The change in volume per atom and distance to the site's neighbours given here for 9 point defects in crystals that contain magnesium came from LAK calculations run in VASP 6.6.1.

```
crystal     crystal structure                      defect  change in volume (%)  mean distance to neighbours (Å)
MgSi2B2                  Pnnm                     12.5% N                  -3.6                             1.58
Mg2SiO4                spinel                    12.5% Ga                   1.7                             1.87
MgAl2O4                   R3m   N-doped, cell of 28 atoms                   1.0                             1.98
Mg3ZnO4                 Pm-3m                     12.5% N                   0.4                             2.11
Mg3Zn2CdO6               P3m1                     16.7% N                   0.6                             2.16
Mg4TeS3                  P3m1  Sb-doped, cell of 32 atoms                  -0.2                             2.75
Mg2Si            antifluorite  In-doped, cell of 24 atoms                   1.2                             2.78
CaMg2Sb2                P-3m1                    8.33% Ge                  -1.5                             2.90
MgAl3                    Cmmm  Sn-doped, cell of 32 atoms                   1.0                             2.96
```

In this set, the change in volume per atom did not follow the distance to the site's neighbours in any clear way. The 4 crystals that contain oxygen averaged 0.9 % in change in volume per atom, while all other crystals averaged -0.6 %. Of all entries, Mg2SiO4 with 12.5% Ga had the largest change in volume per atom, at 1.7 %, and MgSi2B2 with 12.5% N the smallest, at -3.6 %.